# Crystals that contain chlorine: calculated net spin moments per atom

In a series of FLEUR calculations with PBE, the net spin moments per atom were determined for 9 crystals that contain chlorine, and the table summarizes the outcome. As a preliminary step, the crystal structures had been relaxed with PBEsol, and these structures were then used unchanged. The mean atomic mass in the table is not a result of the calculations but follows directly from the chemical formula.

| crystal | structure | net moment per atom (μB) | mean atomic mass (u) |
|---|---|---|---|
| EuCl2 | fluorite | 2.3 | 74.29 |
| Eu2Cl3F | Pn-3m | 2.3 | 71.54 |
| Eu4Cl5F3 | P-43m | 2.3 | 70.17 |
| EuLuCl6 | P-6 | 0.8 | 67.45 |
| Eu4ClF7 | P-43m | 2.3 | 64.69 |
| PrClO | P4/nmm | 0.7 | 64.12 |
| CsMnCl3 | R-3m | 1.0 | 58.84 |
| NiCl | rock salt | 0.5 | 47.07 |
| KTiPCl | R3m | 0.2 | 38.35 |

A general tendency emerges from the data, in that a larger net spin moment per atom is usually found in crystals with a higher mean atomic mass. Not all crystals follow the trend, as EuLuCl6 and Eu4ClF7 show. The mean atomic mass is higher for EuLuCl6 (67.45 u versus 64.69 u), but the net spin moment per atom of EuLuCl6, 0.8 μB, is smaller than that of Eu4ClF7, 2.3 μB. The 5 crystals that contain europium have a mean net spin moment per atom of 2.0 μB, while the remaining crystals average 0.6 μB.